This page collects 6 crystals of space group Pmmn together with their effective hole mass, density, mean nearest-neighbour distance and band gap, which we calculated with r2SCAN using VASP.

```
crystal,hole mass (mₑ),density (g/cm³),mean nearest-neighbour distance (Å),band gap (eV)
Ta2O5,2.1,7.6,1.916,2.75
YScN2,0.4,5.1,2.305,0.46
AlInSe2,0.2,5.0,2.613,0.33
ZrTiSe4,0.3,4.7,2.549,0.36
Rb3AuGe4,0.6,4.7,2.898,1.07
Nb2O5,2.1,4.5,1.857,2.70
```

The band gap and the effective hole mass broadly move together here, with a larger band gap typically paired with a larger effective hole mass. Ta2O5 shows the largest band gap in this set, 2.75 eV, and AlInSe2 the smallest, 0.33 eV.